### Computed effective electron mass, volume per atom and band gap for crystals of space group P2_1/c that contain carbon

The following table gives effective electron mass, volume per atom and band gap for 8 crystals of space group P2_1/c that contain carbon. The values were obtained with rVV10, as implemented in the unnamed plane-wave code.

```
crystal	electron mass (mₑ)	volume per atom (Å³)	band gap (eV)
H4CSN2	0.7	11.641	4.071
C5Br4	1.2	20.954	1.731
HgH6C2	0.9	10.604	3.883
SnH20Se2C8Cl4	1.5	11.668	2.242
H2C5S2N2	3.4	12.725	1.501
ZnH10C10I4N2	4.4	15.804	1.094
ZnH10C10Br4N2	3.9	13.621	1.655
HC5SIO	2.4	15.902	0.844
```

The band gap and the effective electron mass tend to run in opposite directions: a larger band gap usually comes with a smaller effective electron mass. ZnH10C10Br4N2 does not follow this tendency: its band gap is larger than that of HC5SIO (1.655 eV compared with 0.844 eV), yet its effective electron mass is larger (3.9 mₑ compared with 2.4 mₑ).